**Band gap and effective electron mass across crystals that contain tin**

This entry collects band gap and effective electron mass of 13 crystals that contain tin. We calculated everything with PBEsol, using SIESTA. The crystal structures were relaxed beforehand with PBE. The mean atomic mass doesn't depend on the calculations at all. It follows from the formula.

```
crystal,band gap (eV),mean atomic mass (u),electron mass (mₑ)
Ba4Zr5SnO15 (Cmmm),2.994,54.6,0.90
Sr4Zr3SnO12 (P4/m),3.599,46.7,0.48
Si6SnC7 (R3m),0.549,26.5,0.41
Sr4ZrSn3O12 (P4/m),2.424,49.5,0.39
Ba2ZrSnO6 (P4/mmm),2.668,58.1,0.38
CdSi2SnO7 (C2),2.441,36.3,0.35
Hf2Si4SnPbO16 (Imm2),1.090,43.8,0.34
AlGaSnO5 (P2/m),1.825,36.9,0.27
Mg2Zn2GeSn3O12 (R3),1.885,40.0,0.23
Ba3ZrSn2O9 (P4/mmm),0.936,59.0,0.22
ZnCdSn2O6 (R3),0.959,51.1,0.15
BaCaSn2O6 (P4/mmm),0.520,51.1,0.14
SnO2 (Pa-3),0.364,50.2,0.09
```

Roughly speaking, band gap follows effective electron mass: a larger effective electron mass mostly goes with a larger band gap. Compare Si6SnC7 with Mg2Zn2GeSn3O12: effective electron mass is 0.41 mₑ and 0.23 mₑ, band gap is 0.549 eV and 1.885 eV. So Si6SnC7 has the larger effective electron mass but the smaller band gap. The effective electron mass runs from 0.09 mₑ for SnO2 up to 0.90 mₑ for Ba4Zr5SnO15. Expect the PBEsol band gaps to be smaller than measured ones, as they usually are.